I calculated the lattice parameter a, Fermi velocity and formation energy of 7 crystals of the WC type with SCAN, using VASP, and the table lists the results.

<table>
<tr><th>crystal</th><th>a (Å)</th><th>mean Fermi velocity (×10⁵ m/s)</th><th>formation energy (eV/atom)</th></tr>
<tr><td>TiTe</td><td>3.637</td><td>2.1</td><td>−0.69</td></tr>
<tr><td>MoP</td><td>3.224</td><td>6.6</td><td>−0.65</td></tr>
<tr><td>NbC</td><td>3.069</td><td>3.7</td><td>−0.13</td></tr>
<tr><td>TaC</td><td>3.032</td><td>3.9</td><td>−0.20</td></tr>
<tr><td>WN</td><td>2.843</td><td>7.4</td><td>−0.08</td></tr>
<tr><td>TiCu</td><td>2.684</td><td>2.9</td><td>0.11</td></tr>
<tr><td>CoW</td><td>2.671</td><td>4.0</td><td>0.36</td></tr>
</table>

- I find the largest lattice parameter a for TiTe and the smallest for CoW, at 3.637 Å and 2.671 Å respectively.
- Where one crystal has a higher formation energy than another, its lattice parameter a is usually smaller.
- Compare NbC and TaC. Although the formation energy of NbC (−0.13 eV/atom) is higher than that of TaC (−0.20 eV/atom), the lattice parameter a of NbC (3.069 Å) is larger than that of TaC (3.032 Å).